The values in the following table are density of states near the Fermi level and net spin moment per atom for 9 crystals of space group P4/mmm, all computed with rVV10 in the unnamed plane-wave code.

```
crystal    DOS within 0.2 eV of the Fermi level (states/eV per atom)  net moment per atom (μB)
CsLiCoF4                                                         0.6                      0.43
NiCl2                                                            1.0                      0.40
Co3BN3                                                           0.7                      0.38
CoHgPb2O4                                                        0.6                      0.20
CdCoPb2O4                                                        0.6                      0.15
CsLiCuF4                                                         0.1                      0.14
Al2CoAg                                                          0.3                      0.13
Sr2TiRuO6                                                        0.4                      0.07
Ca2TiRuO6                                                        0.3                      0.07
```

The highest density of states near the Fermi level in the table belongs to NiCl2 (1.0 states/eV per atom), the lowest to CsLiCuF4 (0.1 states/eV per atom). On the whole, the density of states near the Fermi level rises with the net spin moment per atom: where the net spin moment per atom is larger, the density of states near the Fermi level is mostly higher too. For CsLiCuF4 and Sr2TiRuO6 the order is different: CsLiCuF4 has the larger net spin moment per atom (0.14 μB versus 0.07 μB), while its density of states near the Fermi level (0.1 states/eV per atom) is lower than that of Sr2TiRuO6 (0.4 states/eV per atom).